For a first look at crystals of space group P6_3/mmc, the table shows the maximum atomic spin moments of 15 of them, as calculated with LDA in GPAW. Keep in mind that the structures were first relaxed with PBEsol, and only then were the values calculated with another method. One column is different from the rest: the mean atomic mass follows from the formula and is not a calculated result.

| crystal | max. spin moment of an atom (μB) | mean atomic mass (u) |
|---|---|---|
| Mn2Sn | 2.6 | 76 |
| Co | 1.6 | 59 |
| LaCrGe3 | 1.2 | 82 |
| InCoAu | 0.4 | 124 |
| MnNi2Sb | 3.4 | 74 |
| BaFeO3 | 1.7 | 48 |
| FeWN2 | 2.1 | 67 |
| CoNi3 | 1.7 | 59 |
| CrNiGe | 1.5 | 61 |
| BaCuO3 | 0.0 | 50 |
| BaCoO3 | 0.8 | 49 |
| Zr2GaFe3 | 1.4 | 70 |
| Fe2Ge | 2.1 | 61 |
| ZrMn2 | 0.0 | 67 |
| Mn3Ge | 1.2 | 59 |

The mean atomic mass does not follow the maximum atomic spin moment in any clear way for these crystals. We can split the table into two groups: 3 crystals that contain nickel, with a mean maximum atomic spin moment of 2.2 μB, and the rest, with a mean of 1.3 μB.